# Calculated surface energy and mean nearest-neighbour distance, films with (10-10) faces

Here we collect surface energy and mean nearest-neighbour distance of 10 films with (10-10) faces, each value calculated with PET-MAD-S 1.6 using UPET.

```
crystal	crystal structure	film	surface energy (J/m²)	mean nearest-neighbour distance (Å)
MoN(10-10)	NiAs type	10.0 Å	1.58	2.13
AlAgO2(10-10)	P6_3/mmc	5.0 Å	0.94	1.90
GaCuO2(10-10)	P6_3/mmc	12.7 Å	0.87	1.88
AuSn(10-10)	NiAs type	18.8 Å	0.68	2.81
ZnO(10-10)	wurtzite	11.4 Å	1.10	1.91
InBi(10-10)	NiAs type	10.8 Å	0.35	3.09
Al3CoNi2(10-10)	P-3m1	7.0 Å	2.22	2.37
Hf2TiN3(10-10)	P-3m1	5.5 Å	2.77	2.03
HfAl2(10-10)	P6_3/mmc	13.5 Å	1.88	2.72
HfGaNi(10-10)	P-62m	5.9 Å	2.41	2.53
```

For the surface energy, Hf2TiN3(10-10) leads the table with 2.77 J/m², and InBi(10-10) comes last with 0.35 J/m². In this table the surface energy and the mean nearest-neighbour distance show no clear relation. Averaged over the 3 crystals that contain hafnium, the surface energy is 2.35 J/m², against 1.11 J/m² for the rest.